### Lattice parameter c, mean nearest-neighbour distance and band gap in crystals with the rutile structure

The lattice parameter c, mean nearest-neighbour distance and band gap of 10 crystals with the rutile structure were calculated with rev-vdW-DF2 in CP2K and are tabulated below.

\begin{tabular}{lrrr}
\hline
crystal & c (Å) & mean nearest-neighbour distance (Å) & band gap (eV) \\
\hline
WO2 & 2.69 & 1.967 & 0.0 \\
SiO2 & 2.70 & 1.777 & 5.0 \\
GeO2 & 2.93 & 1.906 & 1.0 \\
TiO2 & 2.97 & 1.957 & 1.8 \\
MgH2 & 3.07 & 1.944 & 3.7 \\
IrO2 & 3.18 & 1.963 & 0.0 \\
SnO2 & 3.29 & 2.096 & 0.4 \\
Zr2N & 3.31 & 2.269 & 0.0 \\
IrS2 & 3.71 & 2.328 & 0.0 \\
IrSe2 & 3.93 & 2.470 & 0.0 \\
\hline
\end{tabular}

IrSe2 has the largest mean nearest-neighbour distance in the table, at 2.470 Å, and SiO2 the smallest, at 1.777 Å. Mean nearest-neighbour distance and band gap tend to move in opposite directions, a larger mean nearest-neighbour distance mostly going with a smaller band gap. SnO2 departs from this: its mean nearest-neighbour distance is larger than that of IrO2 (2.096 Å against 1.963 Å), yet its band gap is larger (0.4 eV against 0.0 eV). In the series IrO2 1.963 Å, IrS2 2.328 Å, IrSe2 2.470 Å, where one element moves down a group of the periodic table, the mean nearest-neighbour distance rises at each step. The mean nearest-neighbour distance of MgH2 (1.944 Å) is close to that of IrO2 (1.963 Å), while the band gap is 3.7 eV and 0.0 eV respectively.